We calculated the minimum optical phonon frequency, maximum zone-centre phonon frequency without LO shift and volume per atom of 10 crystals of space group P3m1 with PET-OMat-S, using UPET 0.3.1, and collected the results in the table below. No calculation was needed for the mean atomic mass. It is fixed by each formula.

| crystal | mean atomic mass (u) | min. optical phonon at Γ (cm⁻¹) | max. phonon at Γ, no LO shift (cm⁻¹) | volume per atom (Å³) |
|---|---|---|---|---|
| Hg8Se3S5 | 125.1 | 14 | 256.4 | 28.4 |
| FeNiPt | 103.2 | 85 | 278.0 | 13.1 |
| GaIn2As3 | 87.4 | 39 | 232.8 | 27.8 |
| Al2RhIr | 87.3 | 68 | 349.3 | 14.7 |
| TiTaN | 80.9 | 145 | 546.3 | 13.0 |
| Si5Sn3 | 62.1 | 35 | 433.5 | 25.6 |
| ZnCdO2 | 52.4 | 70 | 511.0 | 14.6 |
| YAlP2 | 44.5 | 47 | 393.6 | 25.8 |
| Al3AsP2 | 36.3 | 75 | 427.1 | 21.7 |
| Al2B2SbN3 | 29.9 | 38 | 962.7 | 11.4 |

Where the volume per atom is larger, the maximum zone-centre phonon frequency without LO shift is usually lower. The tendency does not hold for Si5Sn3 and FeNiPt. With 25.6 Å³, Si5Sn3 has a larger volume per atom than FeNiPt (13.1 Å³), while its maximum zone-centre phonon frequency without LO shift, 433.5 cm⁻¹, is higher than that of FeNiPt (278.0 cm⁻¹). The largest volume per atom belongs to Hg8Se3S5 (28.4 Å³), the smallest volume per atom to Al2B2SbN3 (11.4 Å³).